Table: formation energy, Debye temperature and longitudinal speed of sound, crystals of space group Pmmn

The table lists formation energy, Debye temperature and longitudinal speed of sound for 6 crystals of space group Pmmn, all calculated with SevenNet-l3i5 in SevenNet.

\begin{tabular}{lrrr}
\hline
crystal & formation energy (eV/atom) & elastic Debye temperature (K) & longitudinal speed of sound (km/s) \\
\hline
Hf2SiSnO8 & -2.732 & 551 & 6.8 \\
Ta3AgO8 & -2.473 & 219 & 3.6 \\
TaNbC2 & -0.583 & 568 & 7.0 \\
CoPdSi2 & -0.336 & 315 & 4.5 \\
Ni3Pd & 0.010 & 343 & 5.2 \\
NiPd & 0.050 & 356 & 5.1 \\
\hline
\end{tabular}

- Between the longitudinal speed of sound and the formation energy there is no clear connection in this set.
- Of all entries, NiPd shows the highest formation energy (0.050 eV/atom) and Hf2SiSnO8 the lowest (-2.732 eV/atom).
- Split by whether they contain palladium: 3 crystals do, with a mean formation energy of -0.092 eV/atom, and the rest average -1.929 eV/atom.